Summary of volume per atom, density and density of states near the Fermi level in crystals of space group P-3m1

For 14 crystals of space group P-3m1, we calculated the volume per atom, density and density of states near the Fermi level with rev-vdW-DF2, using VASP, and collect the results here. Mean atomic masses come from the chemical formulas, not from the calculations.

| crystal | volume per atom (Å³) | mean atomic mass (u) | density (g/cm³) | DOS within 0.2 eV of the Fermi level (states/eV per atom) |
|---|---|---|---|---|
| Al2Ge2S5 | 19.0 | 39.95 | 3.49 | 0.047 |
| TiAl | 16.7 | 37.42 | 3.73 | 0.750 |
| FeBN2 | 9.7 | 23.67 | 4.04 | 0.410 |
| NbSn2S6 | 21.6 | 58.08 | 4.46 | 0.276 |
| In2SeS2 | 27.5 | 74.55 | 4.51 | 0.440 |
| Co2RuSi6 | 13.5 | 43.05 | 5.30 | 0.369 |
| Ti2PtSe2S4 | 19.9 | 64.11 | 5.35 | 0.191 |
| AlNi | 12.9 | 42.84 | 5.53 | 0.695 |
| Sn3Te2Se4 | 27.9 | 103.02 | 6.13 | 0.287 |
| AlAg | 16.8 | 67.43 | 6.68 | 0.315 |
| TaSnSe4 | 24.1 | 102.59 | 7.08 | 0.376 |
| NbPt2Se6 | 21.6 | 106.32 | 8.17 | 0.372 |
| PtSeS | 19.5 | 102.04 | 8.70 | 0.173 |
| TaPt2Se6 | 21.9 | 116.10 | 8.82 | 0.317 |

Of all entries, TiAl has the highest density of states near the Fermi level, at 0.750 states/eV per atom, and Al2Ge2S5 the lowest, at 0.047 states/eV per atom. For these crystals, knowing the density of states near the Fermi level says little about the volume per atom.